Listed here are 15 crystals that contain strontium together with their maximum zone-centre phonon frequency without LO shift and formation energy, each calculated with MACE-MPA-0 in MACE 0.3.16.

| crystal | structure | max. phonon at Γ, no LO shift (cm⁻¹) | formation energy (eV/atom) |
|---|---|---|---|
| SrCaNi4As4 | C2/m | 211.74 | -0.664 |
| Sr2LaBiO6 | P4/mmm | 573.38 | -2.288 |
| SrTiO3 | R3m | 545.91 | -3.298 |
| Ba2Sr7 | P-3m1 | 96.43 | 0.008 |
| Sr4Bi2PN | Amm2 | 343.57 | -0.707 |
| SrZr2PbO6 | Amm2 | 730.64 | -2.974 |
| SrLi2Nb2S7 | I4/mmm | 411.02 | -1.077 |
| BaSrTiRuO6 | F-43m | 718.98 | -2.590 |
| SrMgO2 | P4/mmm | 453.51 | -2.503 |
| SrZnS2 | R-3m | 275.75 | -1.210 |
| SrAlInO4 | R3m | 686.66 | -2.397 |
| SrCaAl4Si4 | P2/m | 330.60 | -0.305 |
| Sr2TaBiO6 | P4/mmm | 751.10 | -2.488 |
| Ba3SrTaNbSe9 | P3m1 | 252.24 | -1.323 |
| SrAl2PbO6 | Imm2 | 674.17 | -2.442 |

Sr2TaBiO6 shows the highest maximum zone-centre phonon frequency without LO shift, 751.10 cm⁻¹, whereas Ba2Sr7 shows the lowest, 96.43 cm⁻¹. In most cases, a crystal with a higher maximum zone-centre phonon frequency without LO shift has a lower formation energy. Sr2TaBiO6 and SrTiO3 run against this tendency. Sr2TaBiO6 has the higher maximum zone-centre phonon frequency without LO shift of the two (751.10 cm⁻¹ against 545.91 cm⁻¹), yet its formation energy is higher (-2.488 eV/atom against -3.298 eV/atom). The comparison of Sr4Bi2PN with Ba3SrTaNbSe9 gives one more exception. Sr4Bi2PN has the higher maximum zone-centre phonon frequency without LO shift (343.57 cm⁻¹, against 252.24 cm⁻¹ for Ba3SrTaNbSe9), while its formation energy of -0.707 eV/atom is nonetheless higher than the -1.323 eV/atom found for Ba3SrTaNbSe9.

Whether each of these crystals can be made is not settled by such calculations, and several exist only on paper.